Computed volume per atom and formation energy of some crystals of space group Cmcm

The table below lists the volume per atom and formation energy of 7 crystals of space group Cmcm, as calculated with PBEsol in Quantum ESPRESSO. The mean atomic mass needs no calculation of this kind, since it follows from the formula alone.

| crystal | volume per atom (Å³) | mean atomic mass (u) | formation energy (eV/atom) |
|---|---|---|---|
| LaGe | 28.394 | 106 | -0.4958 |
| WMoO6 | 13.879 | 47 | -2.0797 |
| ScGe | 18.551 | 59 | -0.9105 |
| Nb2O5 | 13.970 | 38 | -2.6848 |
| LaMg2Ni | 21.575 | 62 | -0.2112 |
| YGe | 22.000 | 81 | -0.9757 |
| HfPt | 18.219 | 187 | -1.1349 |

There is a tendency for volume per atom and formation energy to go together: a larger volume per atom generally comes with a higher formation energy. An exception is LaGe: its volume per atom is larger than that of LaMg2Ni (28.394 Å³ against 21.575 Å³), yet its formation energy is lower (-0.4958 eV/atom against -0.2112 eV/atom). Looking down the column for volume per atom, we find the largest value for LaGe (28.394 Å³) and the smallest for WMoO6 (13.879 Å³).